## Point defects in crystals that contain yttrium: calculated gap between filled and empty levels and maximum atomic spin moment

For each of the 6 point defects in crystals that contain yttrium below, the gap between filled and empty levels and maximum atomic spin moment were calculated with vdW-DF-cx, using SIESTA. Structural relaxation was carried out separately, with PBEsol, before these values were calculated.

| crystal | crystal structure | defect | gap between filled and empty levels (eV) | max. spin moment of an atom (μB) |
|---|---|---|---|---|
| KYSO | Pmm2 | Y-on-K antisite, cell of 32 atoms | 0.27 | 0.00 |
| LaYO3 | P3m1 | Zr-doped, cell of 30 atoms | 0.09 | 0.30 |
| LaYTa2O8 | P2 | Ta interstitial, cell of 25 atoms | 0.05 | 0.38 |
| Y2Mn2O7 | Fd-3m | Mn vacancy, cell of 43 atoms | 0.00 | 2.61 |
| YScTa2O8 | P2 | Sc-on-Ta antisite (site 2 of 2), cell of 24 atoms | 0.00 | 0.45 |
| YNbGe2O8 | I-4 | Ge vacancy (site 2 of 2), cell of 23 atoms | 0.00 | 0.64 |

In terms of maximum atomic spin moment, the Mn vacancy in Y2Mn2O7 comes top with 2.61 μB and the Y-on-K antisite in KYSO bottom with 0.00 μB. On the whole, the gap between filled and empty levels tends to be smaller where the maximum atomic spin moment is larger.